The gap between filled and empty levels, distance to the site's neighbours and change in volume per atom of 11 point defects in crystals that contain oxygen are shown below. They were computed with the unnamed code at the r2SCAN level.

```
crystal   crystal structure                      defect  gap between filled and empty levels (eV)  mean distance to neighbours (Å)  change in volume (%)
TiO2                 rutile                    6.25% Br                                      0.00                            2.499                  11.0
ZrO2               I4_1/amd  La-doped, cell of 54 atoms                                      0.00                            2.324                   2.2
ZnGa2O4              spinel  Pb-doped, cell of 28 atoms                                      0.00                            2.258                   5.2
Cu2O                  Pn-3m   H-doped, cell of 24 atoms                                      0.00                            1.609                  -3.7
LiO                P6_3/mmc  Mg-doped, cell of 32 atoms                                      0.00                            2.003                   2.7
MgAl2O4                Cmcm  Zn-doped, cell of 70 atoms                                      0.20                            2.024                   0.7
CaTa4O11             P6_322  Hf-doped, cell of 32 atoms                                      0.55                            2.071                   1.9
PbTiO3                 P4mm  As-doped, cell of 40 atoms                                      0.72                            1.923                   1.1
TaInO4                 P2/c                     6.25% P                                      1.04                            2.435                   5.3
MoBi6O12                R-3                     4.17% S                                      2.12                            2.616                   6.4
Ta2O5                  Pmmn                    12.5% Sb                                      2.75                            1.978                  -0.4
```

The distance to the site's neighbours and the change in volume per atom tend to rise together. A larger distance to the site's neighbours usually goes with a larger change in volume per atom. The tendency does not hold for Hf-doped CaTa4O11 and Mg-doped LiO. The distance to the site's neighbours of Hf-doped CaTa4O11 is larger: 2.071 Å against 2.003 Å. But its change in volume per atom is smaller: 1.9 % against 2.7 %. The distance to the site's neighbours of MoBi6O12 with 4.17% S is 2.616 Å. This is the largest value in the table. The distance to the site's neighbours of H-doped Cu2O is the smallest, at 1.609 Å.